Calculations with LDA in VASP 6.6.1 gave the lattice parameter b, formation energy and lattice parameter a of 8 crystals of space group Ccce, which the table reports.

```
crystal,b (Å),formation energy (eV/atom),a (Å)
Cd4Pt,12.2731,-0.01,6.02
PtSn4,11.3517,-0.32,6.38
PdSn4,11.4328,-0.28,6.38
InSn4,12.2576,0.06,6.44
AuSn4,11.6693,-0.12,6.50
Al4Pt,11.4495,-0.39,5.54
PtSb4,12.0573,-0.09,6.31
PtPb4,11.9547,-0.14,6.63
```

Within this table, knowing the lattice parameter a of a crystal does not indicate its formation energy. Of all entries, PtPb4 has the largest lattice parameter a (6.63 Å) and Al4Pt the smallest lattice parameter a (5.54 Å).